## Lattice parameter b and volume per atom computed for a set of crystals of space group Cmme that contain copper

Computed values of the lattice parameter b and volume per atom are given for 7 crystals of space group Cmme that contain copper. We used MACE-MPA-0 within MACE.

| crystal | b (Å) | volume per atom (Å³) |
|---|---|---|
| InCu3O2 | 6.32 | 15.776 |
| LiCuO | 6.17 | 12.991 |
| CuAgO | 7.51 | 15.765 |
| MgCuO2 | 8.31 | 9.806 |
| Al2CuRu | 8.19 | 13.534 |
| Al2CoCu | 7.89 | 12.371 |
| InCuO | 8.92 | 17.671 |

Knowing the lattice parameter b of a crystal here does not indicate its volume per atom in any clear way. The lattice parameter b spans from 6.17 Å for LiCuO to 8.92 Å for InCuO.